### Calculated maximum atomic spin moment and lattice parameter c of crystals with the hcp structure

The following table gives the maximum atomic spin moment and lattice parameter c for 8 crystals with the hcp structure. Every entry is the result of a PBEsol calculation performed with VASP.

| crystal | max. spin moment of an atom (μB) | c (Å) |
|---|---|---|
| Gd | 7.010 | 5.700 |
| Tb | 5.760 | 5.576 |
| Sm | 5.701 | 5.919 |
| Dy | 4.616 | 5.661 |
| Er | 2.358 | 5.697 |
| Pr | 1.752 | 5.462 |
| Co | 1.580 | 3.961 |
| Tm | 1.200 | 5.760 |

The largest lattice parameter c in the table belongs to Sm and the smallest to Co. I can see no clear relation between maximum atomic spin moment and lattice parameter c in this table.